This table reports the maximum zone-centre phonon frequency without LO shift, elastic constant C33 and band gap of 10 crystals that contain sodium, calculated with PBEsol using VASP. As for the mean atomic mass, it is fixed by the formula and does not depend on the calculations. In general, PBEsol yields band gaps smaller than the measured ones.

```
crystal	max. phonon at Γ, no LO shift (cm⁻¹)	C33 (GPa)	mean atomic mass (u)	band gap (eV)
NaLiS (P4/nmm)	444.91	66	20.7	3.10
Na3AgO2 (R-3m)	510.08	42	34.8	1.31
NaPbSb (P4/nmm)	142.63	34	117.3	0.00
NaBiTeSe (R3m)	154.17	43	109.6	1.13
NaSbTe2 (P3m1)	179.65	24	100.0	0.42
NaAsTeSe (R3m)	210.23	55	76.1	0.83
NaMgSb (P4/nmm)	280.20	53	56.4	1.01
K3NaS2O8 (P-3m1)	1159.29	74	23.7	5.48
Na2Li2SeS (R3m)	303.33	46	28.5	2.60
NaHF2 (R-3m)	1709.78	99	15.5	6.90
```

The lowest elastic constant C33 is found for NaSbTe2 (24 GPa), the highest elastic constant C33 for NaHF2 (99 GPa). Moving to entries with a higher mean atomic mass, one usually finds that the elastic constant C33 is lower. This does not hold for NaAsTeSe compared with Na3AgO2. With a higher mean atomic mass, 76.1 u versus 34.8 u, NaAsTeSe nonetheless has a higher elastic constant C33, 55 GPa versus 42 GPa. On average, crystals that contain antimony (3 of them) show an elastic constant C33 of 37 GPa, and the others one of 61 GPa.